**Calculated estimated Vickers hardness, longitudinal speed of sound and mean nearest-neighbour distance for crystals of space group Cm that contain phosphorus**

The estimated Vickers hardness, longitudinal speed of sound and mean nearest-neighbour distance given here for 19 crystals of space group Cm that contain phosphorus are results of GFN1-xTB calculations carried out with tblite 0.8.0.

\begin{tabular}{lrrr}
\hline
crystal & estimated Vickers hardness (GPa) & longitudinal speed of sound (km/s) & mean nearest-neighbour distance (Å) \\
\hline
B3AsP2 & 20.4 & 9.45 & 1.9879 \\
AlB5P6 & 14.2 & 9.73 & 2.0182 \\
Al6AsP5 & 5.5 & 6.84 & 2.4027 \\
Al5AsP4 & 5.5 & 6.76 & 2.3937 \\
Al2Ga2InP5 & 5.5 & 5.92 & 2.4072 \\
AlGaInP3 & 5.1 & 5.66 & 2.4112 \\
Al2AsP & 5.0 & 6.05 & 2.3846 \\
Al4Ga3InAs2P6 & 5.0 & 5.62 & 2.4038 \\
Al3GaIn2P6 & 5.0 & 5.78 & 2.4168 \\
Al3Ga5As4P4 & 4.9 & 5.07 & 2.4166 \\
Al5GaAs4P2 & 4.8 & 5.51 & 2.3879 \\
Ga4SbAsP2 & 4.8 & 4.77 & 2.4665 \\
AlInP2 & 4.6 & 5.55 & 2.4235 \\
Al5Ga2As6P & 4.6 & 5.09 & 2.4132 \\
Al5GaAs5P & 4.5 & 5.24 & 2.4061 \\
Al6Ga2As7P & 4.5 & 5.10 & 2.4121 \\
Al6SbAs4P & 4.2 & 5.25 & 2.3952 \\
In4AsP3 & 3.3 & 4.38 & 2.5859 \\
In2AsP & 2.9 & 4.08 & 2.5892 \\
\hline
\end{tabular}

The largest mean nearest-neighbour distance in the table is found for In2AsP (2.5892 Å), the smallest for B3AsP2 (1.9879 Å). Where the mean nearest-neighbour distance is larger, the longitudinal speed of sound is usually lower. An exception is Al3GaIn2P6: its mean nearest-neighbour distance is larger than that of Al5GaAs5P (2.4168 Å against 2.4061 Å), yet its longitudinal speed of sound is higher (5.78 km/s against 5.24 km/s). Al2Ga2InP5 and Al5GaAs4P2 also run counter to the tendency, since for Al2Ga2InP5 a larger mean nearest-neighbour distance (2.4072 Å vs. 2.3879 Å for Al5GaAs4P2) is accompanied by a higher longitudinal speed of sound (5.92 km/s vs. 5.51 km/s for Al5GaAs4P2).

Calculations of this kind do not establish that every crystal listed can be synthesised, and some are known only as hypothetical structures.